## Films that contain aluminium and their ionisation energy, band gap and mean nearest-neighbour distance

Below are 7 films that contain aluminium. For each, the ionisation energy, band gap and mean nearest-neighbour distance are given. The values come from PBE calculations in the unnamed plane-wave code.

| crystal | crystal structure | film | ionisation energy (eV) | band gap (eV) | mean nearest-neighbour distance (Å) |
|---|---|---|---|---|---|
| AlN(10-10) | wurtzite | 5.4 Å | 5.7 | 2.535 | 1.801 |
| KAlF4(100) | I-4m2 | 18.3 Å | 8.9 | 6.098 | 1.878 |
| Al2PN(11-20) | P3m1 | 7.0 Å | 5.3 | 1.521 | 1.971 |
| Sc2AlN3(110) | I4/mmm | 8.8 Å | 3.6 | 0.776 | 2.077 |
| AlGaIn2P4(11-20) | P3m1 | 4.0 Å | 5.7 | 2.050 | 2.387 |
| AlInP2(11-20) | R3m | 16.2 Å | 5.4 | 1.261 | 2.415 |
| Al2Ga3Sb5(11-20) | – | 9 Å, Sb at the surface | 4.7 | 0.721 | 2.679 |

There is a positive tendency. Where the ionisation energy is higher, the band gap is mostly larger too. Not every pair fits. For AlInP2(11-20) the ionisation energy is 5.4 eV and the band gap is 1.261 eV. For Al2PN(11-20) they are 5.3 eV and 1.521 eV. The band gap of AlInP2(11-20) is smaller, although its ionisation energy is higher.